### Crystals of space group P3m1: bulk modulus and elastic constant C11

The bulk modulus and elastic constant C11 in the following table were computed in MACE with MACE-MPA-0, for 7 crystals of space group P3m1.

| crystal | bulk modulus (GPa) | C11 (GPa) |
|---|---|---|
| MgZnO2 | 126 | 194.4 |
| HfNb2SiC2 | 196 | 336.6 |
| Si11C | 88 | 155.2 |
| TaNbVC3 | 317 | 565.1 |
| CdHgTeSe | 37 | 55.4 |
| HfTa3As2C2 | 227 | 339.1 |
| Si12SnC3 | 85 | 122.3 |

If you rank the crystals by elastic constant C11 and then by bulk modulus, you get the same ranking both times. The lowest bulk modulus belongs to CdHgTeSe, at 37 GPa. The highest belongs to TaNbVC3, at 317 GPa.

Keep in mind that these calculations say nothing about whether each crystal can actually be made. Some of them are known only on paper.